Below are calculated values of the band gaps for 7 crystals that contain zirconium, obtained with HSE06+D3(BJ) in the unnamed plane-wave code. The crystal structures had been relaxed beforehand with PBEsol. The column of mean atomic masses is derived from the formulas, not from the calculations. Whether every one of these crystals can actually be made is not something these calculations show, and some are known only on paper.

| crystal | structure | mean atomic mass (u) | band gap (eV) |
|---|---|---|---|
| Zr4As4C | I4/mmm | 75.18 | 0.0 |
| ZrHfTi2O8 | Pm | 41.12 | 4.4 |
| ZrHfO4 | P-4m2 | 55.62 | 6.0 |
| ZrSiO4 | F-43m | 30.55 | 6.4 |
| ZrHfGe2O8 | I-4 | 45.25 | 5.9 |
| Sr2ZrSnO6 | Fm-3m | 48.12 | 5.9 |
| Zr4Sb4C | I4/mmm | 95.99 | 0.0 |

The band gap and the mean atomic mass broadly move in opposite directions: a larger band gap usually comes with a lower mean atomic mass. ZrHfO4 and ZrHfTi2O8 go against this tendency: with a band gap of 6.0 eV, ZrHfO4 exceeds ZrHfTi2O8 (4.4 eV) in this respect, yet its mean atomic mass, 55.62 u, is higher than that of ZrHfTi2O8, 41.12 u.